### Maximum atomic spin moment, maximum gap near the Fermi level and defect formation energy of lanthanum vacancies

Below are 8 lanthanum vacancies. For each, the maximum atomic spin moment, maximum gap near the Fermi level and defect formation energy are given. The values come from PBE calculations in VASP.

```
crystal    crystal structure                                                                   defect  max. spin moment of an atom (μB)  max. gap near the Fermi level (eV)  defect formation energy (eV)
La2O3                  P-3m1     La vacancy, +1% biaxial strain in the (0001) plane, cell of 29 atoms                              0.26                                3.94                           3.4
LaCr2BO6                 R32                                             La vacancy, cell of 39 atoms                              2.81                                0.34                           5.4
LaYO3                     Cm  La vacancy, +4.5% biaxial strain in the (10-10) plane, cell of 29 atoms                              0.38                                3.94                          11.7
La5YO9                  P3m1                               La vacancy (site 5 of 5), cell of 44 atoms                              0.20                                3.91                          11.9
LaScAl2O6               Imm2                                             La vacancy, cell of 39 atoms                              0.59                                3.87                          12.2
La3YO6                  P3m1                               La vacancy (site 1 of 3), cell of 29 atoms                              0.26                                3.82                          12.2
LaYAl2O6                 R32                                             La vacancy, cell of 39 atoms                              0.28                                4.57                          12.4
LaCl3                 P6_3/m                                             La vacancy, cell of 23 atoms                              0.26                                3.52                          12.6
```

The maximum atomic spin moment does not predict the defect formation energy here. No clear tendency is visible. Of all entries, the La vacancy in LaCl3 has the highest defect formation energy: 12.6 eV. At the other end is the La vacancy in La2O3, with 3.4 eV. The mean defect formation energy is 12.1 eV for the 4 crystals that contain yttrium, and 8.4 eV for the rest.

Defect energies here are for neutral defects. Atoms are exchanged with the pure elements.